## Computed volume per atom, maximum zone-centre phonon frequency without LO shift and density of crystals of the CsCl type

The table below lists the volume per atom, maximum zone-centre phonon frequency without LO shift and density of 14 crystals of the CsCl type, calculated with PET-MAD-S 1.6 in UPET 0.3.1.

| crystal | volume per atom (Å³) | max. phonon at Γ, no LO shift (cm⁻¹) | density (g/cm³) |
|---|---|---|---|
| CsI | 48.670 | 58.5 | 4.4 |
| CaY | 36.457 | 174.1 | 2.9 |
| CaHg | 26.580 | 126.2 | 7.5 |
| YIn | 26.482 | 124.7 | 6.4 |
| YCd | 26.107 | 130.6 | 6.4 |
| YAg | 23.974 | 115.6 | 6.8 |
| YRh | 19.919 | 151.1 | 8.0 |
| GaAg | 17.384 | 115.0 | 8.5 |
| HfRu | 16.989 | 156.5 | 13.7 |
| LiAg | 15.607 | 319.0 | 6.1 |
| ZnAu | 15.601 | 132.1 | 14.0 |
| TiV | 15.183 | 259.4 | 5.4 |
| AlRu | 13.242 | 320.1 | 8.0 |
| AlCu | 12.937 | 258.5 | 5.8 |

CsI came out with the largest volume per atom, 48.670 Å³. At the other end, AlCu gave 12.937 Å³. As a rule, where the maximum zone-centre phonon frequency without LO shift was higher, the volume per atom was smaller. The trend did not hold for CaY compared with GaAg. Although CaY had the higher maximum zone-centre phonon frequency without LO shift (174.1 cm⁻¹ versus 115.0 cm⁻¹), its volume per atom (36.457 Å³) was larger than that of GaAg (17.384 Å³).